### Crystals that contain zirconium: minimum direct gaps

This log entry collects the minimum direct gaps of 10 crystals that contain zirconium, calculated at the PBE0 level in the unnamed code. No relaxation was part of these runs. The structures had already been relaxed with PBEsol. For reference, the mean atomic mass is read off the formula rather than calculated.

| crystal | structure | minimum direct gap (eV) | mean atomic mass (u) |
|---|---|---|---|
| ZrSO | P4/nmm | 2.236 | 46 |
| Sc2ZrPbO6 | P4/mmm | 2.706 | 48 |
| ZrTiSn2O6 | R3m | 3.995 | 47 |
| Lu2Zr2O7 | Fd-3m | 4.628 | 59 |
| Zr2TiGe3O9 | Amm2 | 4.702 | 39 |
| ZrTiO4 | P-4m2 | 4.751 | 34 |
| Ca2ZrTiO6 | P4/mmm | 4.840 | 32 |
| Ba2ZrTiO6 | Pmm2 | 5.027 | 51 |
| Zr3HfO8 | I-42m | 6.599 | 48 |
| ZrHfO4 | P-4m2 | 6.821 | 56 |

No clear relation between mean atomic mass and minimum direct gap shows up in this table. ZrHfO4 has the largest minimum direct gap of the set, 6.821 eV, while the smallest minimum direct gap is that of ZrSO, 2.236 eV.